Computed volume per atom and formation energy for a set of crystals of space group P-43m that contain carbon

We report the volume per atom and formation energy of 6 crystals of space group P-43m that contain carbon, calculated at the SCAN level with VASP 6.6.1.

| crystal | volume per atom (Å³) | formation energy (eV/atom) |
|---|---|---|
| SiGe4C3 | 14.30 | 0.587 |
| Ge5C3 | 14.54 | 0.620 |
| Si4GeC3 | 12.60 | 0.168 |
| Si4Ge3C | 18.03 | 0.222 |
| Ta4Ge3C | 20.75 | 0.699 |
| Si5C3 | 12.48 | 0.131 |

The volume per atom is largest for Ta4Ge3C, at 20.75 Å³, and smallest for Si5C3, at 12.48 Å³. In broad terms, the formation energy tends to be higher where the volume per atom is larger. Si4Ge3C and SiGe4C3 run counter to this tendency. The volume per atom of Si4Ge3C (18.03 Å³) exceeds that of SiGe4C3 (14.30 Å³), whereas the formation energy of Si4Ge3C (0.222 eV/atom) is lower than that of SiGe4C3 (0.587 eV/atom).